For 14 nickel-doped crystals, the table reports the substitution energy and density of states near the Fermi level. All entries come from PBEsol calculations that we run in Quantum ESPRESSO.

```
crystal	crystal structure	defect	substitution energy (eV)	DOS within 0.4 eV of the Fermi level (states/eV per atom)
Al4CuRh	I422	Ni-doped, cell of 24 atoms	0.763	0.39
Al3Ir	Cu3Au type	Ni-doped, cell of 32 atoms	0.992	0.29
GaInPt	half-Heusler	Ni-doped, cell of 24 atoms	0.869	0.42
V3Co	Pm-3n	Ni-doped, cell of 32 atoms	0.163	1.00
LaRuSi	P4/nmm	Ni-doped, cell of 24 atoms	0.175	0.63
IrRu	R-3m	Ni-doped, cell of 32 atoms	0.228	0.94
Al3CuPt	P3m1	Ni-doped, cell of 30 atoms	-1.029	0.20
MnCoTe	half-Heusler	Ni-doped, cell of 24 atoms	-0.154	0.39
ZrCo2	cubic Laves	Ni-doped, cell of 24 atoms	-0.132	1.21
Al6Cu2Ru	P-3m1	Ni-doped, cell of 36 atoms	-0.697	0.39
TiCrN2	P4/mmm	Ni-doped, cell of 32 atoms	1.900	0.52
LiAl2AgPd4	R-3m	Ni-doped, cell of 32 atoms	-0.106	0.42
AlCuIr	Pmmm	Ni-doped, cell of 24 atoms	0.366	0.46
TaAlCoRu	P4mm	Ni-doped, cell of 32 atoms	0.676	0.66
```

Ni-doped TiCrN2 has the highest substitution energy in the table (1.900 eV), and Ni-doped Al3CuPt has the lowest substitution energy (−1.029 eV). Across the table, the density of states near the Fermi level gives no clear indication of the substitution energy.

Defect energies refer to neutral defects, with atoms exchanged with the pure elements.